Crystals of three elements compared by mean nearest-neighbour distance and net spin moment per atom

The table lists the mean nearest-neighbour distance and net spin moment per atom of 11 crystals of three elements, calculated with PBE in VASP 6.6.1.

| crystal | mean nearest-neighbour distance (Å) | net moment per atom (μB) |
|---|---|---|
| NiCu5O8 (R-3m) | 1.9391 | 0.27 |
| TiTaO4 (Cmmm) | 2.0182 | 0.12 |
| Y2CoO4 (I4/mmm) | 2.0391 | 0.21 |
| TaVO4 (R-3m) | 2.0788 | 0.33 |
| TiTaO4 (R-3m) | 2.0918 | 0.17 |
| K2CoF4 (I4/mmm) | 2.2149 | 0.00 |
| FePt3B2 (Fmm2) | 2.3205 | 0.43 |
| Li2CoCl4 (Cmmm) | 2.4824 | 0.43 |
| EuCuP (P6_3/mmc) | 2.5969 | 2.34 |
| Co2PdPt (Pmmm) | 2.6505 | 1.13 |
| Eu3Te2S (P-3m1) | 3.1063 | 3.49 |

The mean nearest-neighbour distance ranges from 1.9391 Å for NiCu5O8 to 3.1063 Å for Eu3Te2S. Crystals with a larger net spin moment per atom mostly have a larger mean nearest-neighbour distance as well. NiCu5O8 runs against this tendency: its net spin moment per atom is larger than that of K2CoF4 (0.27 μB against 0.00 μB), yet its mean nearest-neighbour distance is smaller (1.9391 Å against 2.2149 Å).